Table of elastic constant C33, elastic constant C13 and elastic constant C11, crystals of space group P3m1

The table gives elastic constant C33, elastic constant C13 and elastic constant C11 of 8 crystals of space group P3m1. These are calculated values, obtained with MACE-MPA-0 in MACE.

\begin{tabular}{lrrr}
\hline
crystal & C33 (GPa) & C13 (GPa) & C11 (GPa) \\
\hline
Ge2SnC3 & 276.1 & 67.64 & 248 \\
AlBAsN & 275.3 & 58.14 & 203 \\
SnPb3C4 & 187.6 & 40.92 & 145 \\
Al6GaBAs8 & 156.5 & 45.25 & 124 \\
GaAlAs2 & 149.0 & 40.99 & 123 \\
Ga2AsN & 153.0 & 53.07 & 115 \\
Mg2BeSeS2 & 115.8 & 36.78 & 74 \\
Mg2Mn4SeS5 & 61.9 & 35.92 & 70 \\
\hline
\end{tabular}

Ge2SnC3 has the highest elastic constant C11 in the table, at 248 GPa. Mg2Mn4SeS5 has the lowest, at 70 GPa. Sorting by elastic constant C33 roughly sorts by elastic constant C11 too. A higher elastic constant C33 mostly means a higher elastic constant C11. Ga2AsN and GaAlAs2 go against this. Ga2AsN has the higher elastic constant C33 (153.0 GPa against 149.0 GPa), yet its elastic constant C11 is lower: 115 GPa against 123 GPa.